**Calculated density and mean nearest-neighbour distance of crystals of space group I-42m**

For 12 crystals of space group I-42m we calculated the density and mean nearest-neighbour distance with PET-MAD-S 1.6, using UPET 0.3.1, and collected the results in the table below. No calculation went into the mean atomic mass. It is derived from the formula of each crystal.

| crystal | density (g/cm³) | mean nearest-neighbour distance (Å) | mean atomic mass (u) |
|---|---|---|---|
| GeSn3O8 | 7.1 | 1.928 | 46 |
| Li3PS4 | 1.9 | 2.199 | 23 |
| Li2CdSiS4 | 2.9 | 2.258 | 35 |
| MgCu2SnS4 | 4.0 | 2.344 | 50 |
| Cu2HgSbS4 | 5.5 | 2.366 | 72 |
| TiZnCu2Se4 | 5.3 | 2.417 | 70 |
| Na2SrGeS4 | 2.9 | 2.449 | 42 |
| AlGa6InAs8 | 5.1 | 2.469 | 72 |
| Zr3HfS8 | 4.7 | 2.494 | 59 |
| TiCdCu2Te4 | 5.7 | 2.623 | 100 |
| In2CdTe4 | 5.6 | 2.823 | 122 |
| Tl2CdSnTe4 | 7.0 | 3.008 | 144 |

The highest density here is that of GeSn3O8, 7.1 g/cm³, and the lowest is that of Li3PS4, 1.9 g/cm³. Across the table, a higher mean atomic mass tends to go with a higher density. Compare AlGa6InAs8 with GeSn3O8. Although AlGa6InAs8 has the higher mean atomic mass (72 u, against 46 u), its density of 5.1 g/cm³ is lower than the 7.1 g/cm³ of GeSn3O8. For AlGa6InAs8 the atoms are heavier than for GeSn3O8, but they are spread over more space (23.489 Å³ per atom against 10.860 Å³). This makes AlGa6InAs8 the less dense one. On average, the density is 3.6 g/cm³ for the 6 crystals that contain sulfur, and 6.0 g/cm³ for the rest.